Below are the density and volume per atom for 8 crystals of space group P2/m. All values come from PBE calculations that I ran in the unnamed code.

| crystal | density (g/cm³) | volume per atom (Å³) |
|---|---|---|
| TiTaV2C4 | 8.0 | 9.851 |
| Nb2S5 | 3.2 | 25.284 |
| Hf2TiCrN4 | 10.1 | 10.515 |
| Cr2WMoN4 | 9.9 | 9.184 |
| TiSi3O8 | 4.1 | 8.681 |
| RhIr3O8 | 10.3 | 10.822 |
| Fe7Co6Ni | 8.3 | 11.533 |
| Pb4TeSeO2 | 9.0 | 24.560 |

Density and volume per atom do not appear to be related in any obvious way here. The density follows from two numbers, the mean atomic mass in u and the volume per atom in Å³. Dividing the first by the second and multiplying by 1.6605 gives g/cm³. Nb2S5 has the largest volume per atom in the table, at 25.284 Å³, and TiSi3O8 the smallest volume per atom, at 8.681 Å³. Averaged over the 3 crystals that contain titanium, the volume per atom is 9.682 Å³, against 16.277 Å³ for the rest.